I calculated the change in volume per atom and distance to the site's neighbours of 8 point defects in crystals that contain zinc with LDA in CP2K, and the table below lists the results.

| crystal | crystal structure | defect | change in volume (%) | mean distance to neighbours (Å) |
|---|---|---|---|---|
| ZnSnAs2 | I-42d | 12.5% S | 0.219 | 2.51 |
| ZnGeSeC | I2_12_12_1 | 25% Ga, +3% biaxial strain in the (100) plane | 0.074 | 1.99 |
| ZnCdTeSe | Pmm2 | 25% In | 2.078 | 2.76 |
| ZnCdO2 | P3m1 | 16.7% In | 0.347 | 2.12 |
| ZnIn2S4 | R3m | 6.25% Sb | 2.572 | 2.86 |
| ZnSiP2 | I-42d | Sb-doped, cell of 32 atoms | 2.518 | 2.53 |
| ZnSnP2 | I-42d | 25% Te | 4.016 | 2.80 |
| MgZn2CdO4 | Pm | 12.5% In | 2.522 | 2.07 |

ZnIn2S4 with 6.25% Sb has the largest distance to the site's neighbours in the table (2.86 Å), and ZnGeSeC with 25% Ga has the smallest distance to the site's neighbours (1.99 Å). The distance to the site's neighbours and the change in volume per atom tend to rise together in this table, although a few rows break the pattern.

ZnSnAs2 with 12.5% S and MgZn2CdO4 with 12.5% In do not fit the trend: distance to the site's neighbours 2.51 Å against 2.07 Å, yet change in volume per atom 0.219 % against 2.522 %, so the change in volume per atom of ZnSnAs2 with 12.5% S is smaller. Similar distance to the site's neighbours, different change in volume per atom: ZnSnAs2 with 12.5% S has 2.51 Å and 0.219 %, Sb-doped ZnSiP2 has 2.53 Å and 2.518 %.